Calculated mean nearest-neighbour distance, median optical transition energy and extinction coefficient at 193 nm of crystals of four elements

For 6 crystals of four elements, we calculated the mean nearest-neighbour distance, median optical transition energy and extinction coefficient at 193 nm with HSE06, using VASP. The results are collected in the table below.

| crystal | mean nearest-neighbour distance (Å) | median optical transition energy (eV) | extinction coefficient at 193 nm |
|---|---|---|---|
| K2TaNbO6 (R3m) | 2.09 | 9.125 | 1.2 |
| Mg2GaAgS4 (I-42m) | 2.36 | 7.851 | 0.9 |
| Mg4ZnHgO6 (P-3m1) | 2.14 | 10.551 | 0.4 |
| Mg4ZnHgAs4 (P3m1) | 2.67 | 3.993 | 2.6 |
| LaYAl2O6 (P4/mmm) | 2.01 | 11.054 | 0.1 |
| MgBeGe2P4 (I-4) | 2.28 | 5.495 | 2.7 |

Of all the entries, Mg4ZnHgAs4 reaches the largest mean nearest-neighbour distance (2.67 Å), while LaYAl2O6 has the smallest mean nearest-neighbour distance (2.01 Å). Crystals with a higher median optical transition energy tend to have a smaller mean nearest-neighbour distance, though not necessarily without exceptions. Mg2GaAgS4 and MgBeGe2P4 run against this pattern. Mg2GaAgS4 has the higher median optical transition energy (7.851 eV vs. 5.495 eV), and still its mean nearest-neighbour distance, 2.36 Å, is larger than the 2.28 Å found for MgBeGe2P4.

Calculations of this kind do not tell us whether all of these crystals can be made, and some of them exist only on paper.